A table of Poisson's ratio, elastic constant C12 and formation energy for crystals of space group R-3m

Here we look at 10 crystals of space group R-3m. For each one, MACE-MPA-0 calculations in MACE gave the Poisson's ratio, elastic constant C12 and formation energy shown in the table.

```
crystal	Poisson's ratio	C12 (GPa)	formation energy (eV/atom)
Na5AuSb2	0.3497	20.3	-0.4489
Sn2Te3S	0.3629	20.6	-0.1700
CsPd2O3	0.3381	46.0	-0.8881
Y4GaAgHg2	0.3262	46.5	-0.4902
In4AsP3	0.3090	52.2	-0.0065
EuZnS2	0.3914	59.1	-1.2505
Hf5Al2C3	0.2294	89.8	-0.8065
Sc4AlN5	0.2090	117.3	-1.7837
CoNi2RuSi8	0.3921	135.9	-0.3933
GeB4	0.3210	149.2	0.2869
```

Knowing the elastic constant C12 of a crystal here tells you little about its Poisson's ratio. Start with the extremes: the Poisson's ratio is highest for CoNi2RuSi8, at 0.3921, and lowest for Sc4AlN5, at 0.2090.